This table lists the defect formation energy and maximum shift of a host atom of 13 point defects in crystals that contain phosphorus. All values were calculated with LDA in VASP.

| crystal | crystal structure | defect | defect formation energy (eV) | max. shift of a host atom (Å) |
|---|---|---|---|---|
| AlB3As2P2 | R3m | Al vacancy, cell of 31 atoms | 1.474 | 0.37 |
| GaInP2 | P3m1 | P vacancy (next to 4 In), cell of 31 atoms | 2.103 | 0.28 |
| InP | zinc blende | P-on-In antisite, cell of 32 atoms | 1.874 | 0.11 |
| B2PN | R3m | H interstitial, cell of 29 atoms | 0.543 | 0.61 |
| PdPTe | Cm | Te-on-Pd antisite, cell of 24 atoms | 1.204 | 0.78 |
| Ga3PO7 | R3m | Ga vacancy, cell of 32 atoms | 10.875 | 0.32 |
| Al2InP3 | I-4m2 | Al interstitial, cell of 31 atoms | 3.429 | 0.13 |
| Ga2AsP | P-4m2 | P vacancy, cell of 31 atoms | 3.551 | 0.24 |
| NaSnP | P6_3mc | Sn-on-Na antisite, cell of 24 atoms | 1.511 | 0.10 |
| Ga3As2P | P3m1 | P vacancy (site 2 of 2), cell of 35 atoms | 3.349 | 0.39 |
| Al4SbAs2P | R3m | As-on-Al antisite (next to 1 As and 3 Sb), cell of 32 atoms | 1.446 | 0.17 |
| Al2AsP | P3m1 | Al-on-P antisite (site 1 of 2), cell of 32 atoms | 4.004 | 0.21 |
| Mg4P2Se | P4/mmm | P-on-Se antisite, cell of 28 atoms | 1.835 | 0.09 |

We see no clear connection between the maximum shift of a host atom and the defect formation energy of these crystals. The Te-on-Pd antisite in PdPTe has the largest maximum shift of a host atom in the table, at 0.78 Å. The smallest maximum shift of a host atom belongs to the P-on-Se antisite in Mg4P2Se, at 0.09 Å.